### Formation energy, maximum atomic spin moment and lattice parameter a computed for crystals of space group P312

Below are calculated values of the formation energy, maximum atomic spin moment and lattice parameter a for 6 crystals of space group P312, obtained with r2SCAN+rVV10 in the unnamed code.

```
crystal	formation energy (eV/atom)	max. spin moment of an atom (μB)	a (Å)
SrMnWO6	-2.592	2.6	5.064
SrMnTeO6	-2.109	2.6	5.067
KMnCuCl6	-1.349	3.9	6.239
KLiMnCl6	-1.663	3.0	6.247
KMnAgCl6	-1.324	3.1	6.653
KNaMnCl6	-1.656	3.0	6.668
```

As a rule, though not in every case, the crystals with a higher formation energy are also those with a larger lattice parameter a. KMnCuCl6 and KLiMnCl6 go against this tendency: with a formation energy of -1.349 eV/atom, KMnCuCl6 exceeds KLiMnCl6 (-1.663 eV/atom) in this respect, yet its lattice parameter a, 6.239 Å, is smaller than that of KLiMnCl6, 6.247 Å. KNaMnCl6 stands out with the largest lattice parameter a, 6.668 Å, whereas the smallest value, 5.064 Å, is found for SrMnWO6.